**Calculated defect formation energy and outward shift of the neighbours of nitrogen vacancies in crystals that contain nitrogen**

For 10 nitrogen vacancies in crystals that contain nitrogen we calculated the defect formation energy and outward shift of the neighbours with PET-OMAD-S, using UPET. The results are collected in the table below.

<table>
<tr><th>crystal</th><th>crystal structure</th><th>defect</th><th>defect formation energy (eV)</th><th>mean outward shift of neighbours (Å)</th></tr>
<tr><td>Ti4CN</td><td>Cmmm</td><td>N vacancy, cell of 23 atoms</td><td>4.959</td><td>0.029</td></tr>
<tr><td>HfTi3C2N2</td><td>Pmm2</td><td>N vacancy (site 1 of 2), cell of 31 atoms</td><td>3.566</td><td>0.066</td></tr>
<tr><td>Zr2HfCN2</td><td>P3m1</td><td>N vacancy (next to 6 Zr), cell of 23 atoms</td><td>3.559</td><td>0.054</td></tr>
<tr><td>Ti2CN</td><td>R-3m</td><td>N vacancy, cell of 27 atoms</td><td>3.188</td><td>0.073</td></tr>
<tr><td>TaN</td><td>NiAs type</td><td>N vacancy, cell of 35 atoms</td><td>3.040</td><td>0.017</td></tr>
<tr><td>HfTi2N3</td><td>I4/mmm</td><td>N vacancy (next to 1 Hf and 5 Ti), cell of 29 atoms</td><td>2.998</td><td>0.068</td></tr>
<tr><td>ZrTiN2</td><td>P4/mmm</td><td>N vacancy (next to 4 Ti and 2 Zr), cell of 31 atoms</td><td>2.752</td><td>0.085</td></tr>
<tr><td>YScIn2N4</td><td>P4/mmm</td><td>N vacancy (next to 2 In and 4 Y), cell of 31 atoms</td><td>2.154</td><td>0.001</td></tr>
<tr><td>In2PN</td><td>P3m1</td><td>N vacancy, cell of 35 atoms</td><td>0.505</td><td>0.041</td></tr>
<tr><td>ZrN</td><td>NiAs type</td><td>N vacancy, +0.8% biaxial strain in the (0001) plane, cell of 35 atoms</td><td>-0.651</td><td>0.053</td></tr>
</table>

We find no evident correlation between the outward shift of the neighbours and the defect formation energy across these crystals. The N vacancy in ZrTiN2 shows the largest outward shift of the neighbours (0.085 Å) and the N vacancy in YScIn2N4 the smallest (0.001 Å). The 5 crystals that contain titanium have a mean outward shift of the neighbours of 0.064 Å, compared with 0.033 Å for the remainder.